# Survey of volume per atom and formation energy across crystals of two elements

Calculations with PBEsol in GPAW 26.7.0 give the volume per atom and formation energy of 10 crystals of two elements. The table collects the results. The mean atomic mass depends only on the formula. It is therefore not an outcome of the calculations.

```
crystal	mean atomic mass (u)	volume per atom (Å³)	formation energy (eV/atom)
ScTe (wurtzite)	86.28	31.663	-0.703
BaIn4 (I4/mmm)	119.32	29.026	-0.409
Ir3W (P6_3/mmc)	190.12	14.285	-0.360
Al3Ru (P4/mmm)	45.50	14.075	-0.314
CoSb (NiAs type)	90.35	16.194	-0.219
InTe (CsCl type)	121.21	26.844	-0.092
Ni2Cu3 (Immm)	61.60	10.954	0.033
CoIr3 (Cu3Au type)	158.90	13.153	0.046
InCu2 (P6_3/mmc)	80.64	14.677	0.049
SrLa (Cmmm)	113.27	41.453	0.191
```

Knowing the formation energy of a crystal in this table does not tell us much about its volume per atom. Among these crystals, the formation energy of SrLa is highest, namely 0.191 eV/atom. That of ScTe is lowest, namely -0.703 eV/atom.